## The density and volume per atom of crystals that contain cadmium

For 11 crystals that contain cadmium, we calculated the density and volume per atom with HSE06, using VASP, and gathered the results in the table. The mean atomic mass is not a calculated result. It follows directly from each crystal's formula.

| crystal | density (g/cm³) | volume per atom (Å³) | mean atomic mass (u) |
|---|---|---|---|
| CdTe (zinc blende) | 5.64 | 35.4 | 120.0 |
| CdSe (wurtzite) | 5.46 | 29.1 | 95.7 |
| CdSe (zinc blende) | 5.46 | 29.1 | 95.7 |
| CdTe (rock salt) | 7.06 | 28.2 | 120.0 |
| CdHgS2 (P-4m2) | 6.09 | 25.7 | 94.3 |
| CdS (wurtzite) | 4.68 | 25.6 | 72.2 |
| CdS (zinc blende) | 4.69 | 25.6 | 72.2 |
| CdSe (rock salt) | 6.85 | 23.2 | 95.7 |
| CdSe (CsCl type) | 7.21 | 22.1 | 95.7 |
| CdS (rock salt) | 5.86 | 20.5 | 72.2 |
| CdF2 (fluorite) | 6.24 | 13.3 | 50.1 |

Look down the table and a trend appears: crystals whose volume per atom is larger usually have a mean atomic mass that is higher. Compare CdHgS2 with CdSe (rock salt). CdHgS2 has a larger volume per atom, 25.7 Å³ against 23.2 Å³, and still its mean atomic mass, at 94.3 u, is lower than that of CdSe (rock salt), at 95.7 u. The series CdS (rock salt) 20.5 Å³, CdSe (rock salt) 23.2 Å³, CdTe (rock salt) 28.2 Å³ changes just one element, moving down a group, and the volume per atom increases at every step.